I calculated the density, formation energy and mean nearest-neighbour distance of 10 crystals that contain molybdenum with PBE, using VASP, and the table lists the results.

| crystal | structure | density (g/cm³) | formation energy (eV/atom) | mean nearest-neighbour distance (Å) |
|---|---|---|---|---|
| Re2MoO9 | P4/mmm | 6.173 | -1.711 | 1.890 |
| Ta2Mo4CN5 | P3m1 | 10.952 | -0.510 | 2.192 |
| Hf3MoN4 | P-6m2 | 12.666 | -1.264 | 2.233 |
| Nb5MoP3C3 | P3m1 | 7.085 | -0.542 | 2.305 |
| WMoSe6 | P4mm | 4.146 | 0.107 | 2.354 |
| TaPt4MoSi6 | Pm | 11.141 | -0.626 | 2.462 |
| Cr2MoSi6 | C222 | 5.439 | -0.373 | 2.481 |
| Zr2WMoSi8 | C222 | 6.286 | -0.417 | 2.560 |
| NiMo | P2/m | 9.626 | 0.061 | 2.596 |
| ReW6Mo | Pmmm | 17.738 | 0.106 | 2.601 |

Where one crystal has a higher formation energy than another, its mean nearest-neighbour distance is usually larger too. The tendency does not hold for WMoSe6 and Zr2WMoSi8: with 0.107 eV/atom the formation energy of WMoSe6 is higher than the -0.417 eV/atom of Zr2WMoSi8, while the mean nearest-neighbour distance of WMoSe6, 2.354 Å, is smaller than that of Zr2WMoSi8, 2.560 Å. Of the crystals listed, ReW6Mo has the largest mean nearest-neighbour distance, 2.601 Å, and Re2MoO9 the smallest, 1.890 Å.